# The ionisation energy, band gap and electron affinity of films with (100) faces that contain oxygen

Set out below are the ionisation energy, band gap and electron affinity of 14 films with (100) faces that contain oxygen. Every value was calculated with GPAW, using PBE.

| crystal | crystal structure | film | ionisation energy (eV) | band gap (eV) | electron affinity (eV) |
|---|---|---|---|---|---|
| SnO2(100) | rutile | 7.2 Å | 8.0 | 1.60 | 6.377 |
| CdSiO3(100) | C2/m | 20.2 Å | 7.0 | 2.06 | 4.909 |
| LaCuTeO(100) | P4/nmm | 8.4 Å | 3.2 | 1.19 | 1.969 |
| GeSnO4(100) | I-4m2 | 7.8 Å | 6.8 | 1.46 | 5.330 |
| MgO(100) | P4_2/mnm | 11.1 Å | 5.5 | 3.00 | 2.479 |
| NbVO5(100) | Pmn2_1 | 5.6 Å | 7.2 | 2.16 | 5.081 |
| ZrHfTi2O8(100) | I-4m2 | 6.8 Å | 7.1 | 3.16 | 3.986 |
| HfTiO4(100) | P-42_1m | 9.5 Å | 7.6 | 2.97 | 4.581 |
| TiO2(100) | Pbcn | 6.9 Å | 7.8 | 2.53 | 5.273 |
| KClO3(100) | Pnma | 13.8 Å | 6.5 | 5.34 | 1.172 |
| Sr2HfSnO6(100) | I4/m | 11.5 Å | 6.0 | 2.67 | 3.334 |
| LaTi2TaO8(100) | I-4m2 | 10.6 Å | 6.7 | 2.71 | 3.993 |
| MgZnO2(100) | C2/m | 6.4 Å | 5.2 | 2.10 | 3.095 |
| WO3(100) | P4/ncc | 10.7 Å | 8.5 | 1.27 | 7.239 |

There is a general tendency for the ionisation energy to be higher in those crystals whose electron affinity is larger. Compare GeSnO4(100) with HfTiO4(100). With 5.330 eV against 4.581 eV, GeSnO4(100) has a larger electron affinity, yet its ionisation energy of 6.8 eV is lower than the 7.6 eV of HfTiO4(100). At 8.5 eV, the ionisation energy of WO3(100) is the highest in the table, whereas that of LaCuTeO(100), at 3.2 eV, is the lowest.